Density, formation energy and volume per atom of crystals of space group R3m

Listed below are the density, formation energy and volume per atom of 12 crystals of space group R3m, as calculated with AM05 in SIESTA 5.4.2. Keep in mind that the mean atomic mass comes from the chemical formula, not from the calculations.

| crystal | density (g/cm³) | formation energy (eV/atom) | volume per atom (Å³) | mean atomic mass (u) |
|---|---|---|---|---|
| CuBiTe2 | 6.7 | 0.13 | 32.78 | 131.9 |
| MgPbTeSe | 6.6 | -0.74 | 27.71 | 109.5 |
| ZnCd2HgSe2S2 | 5.7 | -0.50 | 25.93 | 89.1 |
| Al2Ga3Sb3As2 | 4.8 | -0.20 | 26.89 | 77.8 |
| GaInAsP | 4.9 | -0.27 | 24.59 | 72.6 |
| LuYZn17 | 8.3 | -0.26 | 14.55 | 72.4 |
| Si4Ge7Sn3 | 4.7 | 0.08 | 24.84 | 69.8 |
| Nb3VWC5 | 9.1 | -0.45 | 10.45 | 57.4 |
| Al2Ga3As2P3 | 3.9 | -0.41 | 21.61 | 50.6 |
| Si6Ge3SnC4 | 4.5 | 0.17 | 14.59 | 39.5 |
| Si12GeSn | 2.9 | 0.05 | 21.41 | 37.7 |
| Si3GeO8 | 2.1 | -2.33 | 18.41 | 23.7 |

In most cases, the crystal with the higher mean atomic mass also has the larger volume per atom. An exception: LuYZn17 has a mean atomic mass of 72.4 u and Al2Ga3As2P3 one of 50.6 u, so the mean atomic mass of LuYZn17 is higher. Even so, the volume per atom of LuYZn17 (14.55 Å³) is smaller than that of Al2Ga3As2P3 (21.61 Å³).